**Band gap and ionisation energy of films that contain sulfur**

This data set holds 8 films that contain sulfur with their band gap and ionisation energy, all calculated with PBEsol using GPAW.

\begin{tabular}{lrrrr}
\hline
crystal & crystal structure & film & band gap (eV) & ionisation energy (eV) \\
\hline
InCuSeS(11-20) & P3m1 & 8.0 Å & 0.558 & 5.1 \\
CuBiS2(010) & Pnma & 3.9 Å & 0.609 & 4.8 \\
Sb4Te3S3(010) & Cm & 4.1 Å & 1.397 & 5.1 \\
CuAgS(100) & Cmcm & 5.8 Å & 1.617 & 5.5 \\
AlAgSeS(010) & Cc & 12.2 Å & 1.690 & 5.8 \\
Al2S3(0001) & R-3c & 5.4 Å & 1.972 & 6.0 \\
Zn4Te2SeS(11-20) & P3m1 & 6.1 Å & 2.184 & 5.6 \\
SiS2(110) & I-42d & 13.3 Å & 2.371 & 6.7 \\
\hline
\end{tabular}

The band gap was largest for SiS2(110) and smallest for InCuSeS(11-20), with values of 2.371 eV and 0.558 eV. A larger band gap tended to go with a higher ionisation energy in this table. An example that did not follow was CuBiS2(010) against InCuSeS(11-20). The band gap was 0.609 eV for CuBiS2(010) and 0.558 eV for InCuSeS(11-20), yet the ionisation energy of CuBiS2(010) (4.8 eV) was lower than that of InCuSeS(11-20) (5.1 eV).